Here are density of states near the Fermi level and substitution energy for 9 point defects in crystals that contain tantalum. Every value was calculated with r2SCAN+rVV10, using the unnamed plane-wave code.

| crystal | crystal structure | defect | DOS within 0.4 eV of the Fermi level (states/eV per atom) | substitution energy (eV) |
|---|---|---|---|---|
| Ta | bcc | Cr-doped, cell of 32 atoms | 1.2 | 0.6 |
| Ta3Au | Pm-3n | W-doped, cell of 32 atoms | 1.1 | 0.5 |
| TaAlCoRu | P4mm | Ni-doped, cell of 32 atoms | 0.6 | 0.9 |
| TaMoC2 | P-6m2 | N-doped, cell of 48 atoms | 0.5 | -2.1 |
| Ta2GaC | P6_3/mmc | V-doped, cell of 32 atoms | 0.4 | 0.1 |
| Ta4NbC4 | I4/m | S-doped, cell of 36 atoms | 0.3 | 1.5 |
| ZrTa2C3 | P-3m1 | V-doped, cell of 24 atoms | 0.3 | 1.9 |
| ZrHf2Ta3N6 | P3m1 | S-doped, cell of 48 atoms | 0.3 | 3.2 |
| Ta5NbN6 | Cm | Ru-doped, cell of 24 atoms | 0.2 | 4.6 |

Of all entries, Ru-doped Ta5NbN6 shows the highest substitution energy, 4.6 eV, and N-doped TaMoC2 the lowest, -2.1 eV. There is a tendency for density of states near the Fermi level and substitution energy to move in opposite directions: where the density of states near the Fermi level is higher, the substitution energy is usually lower. Compare Cr-doped Ta with N-doped TaMoC2: Cr-doped Ta has the higher density of states near the Fermi level, 1.2 states/eV per atom against 0.5 states/eV per atom, while its substitution energy of 0.6 eV is higher than the -2.1 eV of N-doped TaMoC2. All defects here are neutral, with energies given for atoms exchanged with the pure elements.